**Crystals of space group P-6m2 compared by maximum atomic spin moments**

GPAW calculations with SCAN give the maximum atomic spin moments of the 6 crystals of space group P-6m2 listed here. The underlying crystal structures were obtained by relaxation with PBE. The mean atomic mass is not a calculated result but follows from the formula.

| crystal | max. spin moment of an atom (μB) | mean atomic mass (u) |
|---|---|---|
| Mn3GaFe3Bi | 2.53 | 76.38 |
| V2SeS | 2.20 | 53.23 |
| CoBC | 1.77 | 27.25 |
| Fe2PI | 2.59 | 67.39 |
| Mn2TeSe | 4.15 | 79.11 |
| Mn2TeS | 4.10 | 67.38 |

A larger maximum atomic spin moment tends to go with a higher mean atomic mass. The trend does not hold for Mn2TeS and Mn3GaFe3Bi: with a larger maximum atomic spin moment (4.10 μB against 2.53 μB), Mn2TeS has a lower mean atomic mass (67.38 u against 76.38 u). Among these crystals, Mn2TeSe shows the largest maximum atomic spin moment and CoBC the smallest, with 4.15 μB and 1.77 μB.